The table below lists band gaps for 18 crystals of space group C2/m, calculated with rSCAN in GPAW. The input structures are PBE-relaxed. Unlike the other columns, mean atomic mass follows from the formula and was not calculated.

| crystal | band gap (eV) | mean atomic mass (u) |
|---|---|---|
| Li2CO3 | 5.119 | 12.3 |
| Na2CO3 | 4.479 | 17.7 |
| MgSiO3 | 5.201 | 20.1 |
| ZnSiO3 | 3.261 | 28.3 |
| V2Zn2O7 | 2.528 | 31.3 |
| Si4Ge | 0.794 | 37.0 |
| Zn2Al5 | 0.000 | 38.0 |
| Nb2O5 | 2.983 | 38.0 |
| Zr2HfTiS8 | 0.395 | 55.4 |
| Zr2Si3Ge | 0.000 | 56.6 |
| Si2Sn | 0.436 | 58.3 |
| Ta2O5 | 3.610 | 63.1 |
| NbWSi4 | 0.000 | 64.8 |
| Zr2HfWS8 | 0.000 | 66.8 |
| NbW2Si6 | 0.000 | 69.9 |
| Zr2Si3Pb | 0.000 | 79.0 |
| Ga6SbPTe4 | 0.000 | 90.1 |
| InCuTe2 | 0.000 | 108.4 |

Crystals with a larger band gap tend to have a lower mean atomic mass, though not without exceptions. Ta2O5 and Zn2Al5 do not fit the tendency. The band gap of Ta2O5 is larger (3.610 eV against 0.000 eV), while its mean atomic mass is higher (63.1 u against 38.0 u). Mean band gap: 3.883 eV for the 7 crystals that contain oxygen, 0.148 eV for the remaining ones.